## Table of volume per atom and density for crystals of space group P6/mmm

The unnamed code was used with PBE to calculate the volume per atom and density of the 10 crystals of space group P6/mmm tabulated below. Please note that the mean atomic mass is fixed by the formula alone and is not one of the calculated quantities.

| crystal | volume per atom (Å³) | density (g/cm³) | mean atomic mass (u) |
|---|---|---|---|
| V4Si | 19.0 | 4.0 | 46 |
| Al4Cl | 22.6 | 2.1 | 29 |
| B7P | 10.7 | 2.1 | 13 |
| W2Si | 17.1 | 12.8 | 132 |
| PtSe2 | 18.6 | 10.5 | 118 |
| Na3Zn2N | 19.8 | 3.0 | 36 |
| Mg3Sn2N2 | 17.6 | 4.6 | 48 |
| Ca2Al2O | 24.9 | 2.0 | 30 |
| HfO2 | 10.1 | 11.5 | 70 |
| AlSn4 | 38.6 | 4.3 | 100 |

Crystals with a higher density generally also have a higher mean atomic mass, although the pattern is not without exceptions. The trend does not hold for B7P and Ca2Al2O. Although B7P has the higher density of the two (2.1 g/cm³ versus 2.0 g/cm³), its mean atomic mass of 13 u is lower than that of Ca2Al2O (30 u). Density is mean atomic mass over volume per atom, so the lower density of Ca2Al2O comes from the extra room its atoms take up (24.9 Å³, against 10.7 Å³ for B7P), even though they are heavier. Of the crystals listed, Ca2Al2O has the lowest density (2.0 g/cm³) and W2Si the highest (12.8 g/cm³).